# Elastic constant C12 and lattice parameter a for a set of crystals of space group P4/mmm that contain tin

This table collects calculated elastic constant C12 and lattice parameter a for 12 crystals of space group P4/mmm that contain tin. The calculations were carried out in the unnamed code with PBEsol.

```
crystal,C12 (GPa),a (Å)
InCuSn2,63.5,4.4730
BaCaSn2O6,91.3,4.0710
Ti2GeSnO6,131.4,3.8693
NiAu2Sn,141.5,3.9731
NiIrSn4,95.3,4.4390
Ba3Hf2SnO9,82.7,4.1531
Co2AuSn,105.7,3.9929
NiPt2Sn,178.4,3.9168
NiAuSn4,78.0,4.5094
Ti2SnPbO6,127.3,3.9095
CaTi2SnO6,114.9,3.8682
NiPd2Sn,148.8,3.8917
```

Crystals whose elastic constant C12 is higher mostly turn out to have a smaller lattice parameter a. NiPt2Sn and CaTi2SnO6 are a case where the tendency fails, since NiPt2Sn has the higher elastic constant C12 (178.4 GPa compared with 114.9 GPa) but a lattice parameter a that is larger (3.9168 Å compared with 3.8682 Å). A further exception is found with NiAu2Sn and Ti2SnPbO6. Here NiAu2Sn has the higher elastic constant C12 (141.5 GPa against 127.3 GPa), yet its lattice parameter a is larger than that of Ti2SnPbO6 (3.9731 Å against 3.9095 Å). These results do not show whether all of the crystals can be made in practice, and some of them have only been proposed on paper.